The table below lists the lattice parameter c, Fermi velocity and volume per atom of 6 crystals of space group P6/mmm that contain phosphorus, as calculated with PBEsol in the unnamed plane-wave code.

| crystal | c (Å) | mean Fermi velocity (×10⁵ m/s) | volume per atom (Å³) |
|---|---|---|---|
| TaP2 | 2.8971 | 7.131 | 14.3 |
| TiP2 | 2.9087 | 5.136 | 14.0 |
| AlP2 | 3.0705 | 12.501 | 15.0 |
| ZrP2 | 3.3366 | 7.112 | 15.9 |
| NbP2 | 2.9337 | 6.393 | 14.4 |
| ScP2 | 3.4364 | 8.129 | 16.1 |

Taken as a whole, the data suggest that a larger lattice parameter c is usually accompanied by a larger volume per atom. One departure from this pattern concerns TiP2 and TaP2. The lattice parameter c of TiP2 is larger (2.9087 Å against 2.8971 Å), while its volume per atom is smaller (14.0 Å³ against 14.3 Å³).